### Elastic constant C13, elastic constant C33 and Debye temperature of crystals of four elements

The following 8 crystals of four elements were calculated with SevenNet-l3i5 in SevenNet 0.13.0, and the table reports their elastic constant C13, elastic constant C33 and Debye temperature.

| crystal | structure | C13 (GPa) | C33 (GPa) | elastic Debye temperature (K) |
|---|---|---|---|---|
| GaBSbAs | R3m | 46.7 | 130.51 | 276.7 |
| MgTiInC | P-6m2 | 30.3 | 105.17 | 312.2 |
| MgZnCd2O4 | P3m1 | 85.0 | 177.04 | 316.1 |
| KGdRu2O6 | P4/mmm | 138.6 | 259.98 | 432.3 |
| Al2CuAuO4 | P-6m2 | 95.7 | 437.02 | 454.3 |
| Hf2TaC2N | P-3m1 | 183.3 | 439.28 | 466.8 |
| Hf2Ta3NbN6 | P-6m2 | 201.6 | 508.60 | 480.2 |
| Zr5AlSiC3 | R3m | 96.7 | 217.21 | 500.4 |

There is a general tendency for the elastic constant C13 to increase along with the Debye temperature, with some departures from it. One departure concerns Zr5AlSiC3 and Hf2TaC2N. The Debye temperature is 500.4 K for Zr5AlSiC3 and 466.8 K for Hf2TaC2N, while the elastic constant C13 is 96.7 GPa and 183.3 GPa respectively, so the elastic constant C13 of Zr5AlSiC3 is lower despite the higher Debye temperature. The highest Debye temperature in the table belongs to Zr5AlSiC3 (500.4 K), and the lowest to GaBSbAs (276.7 K).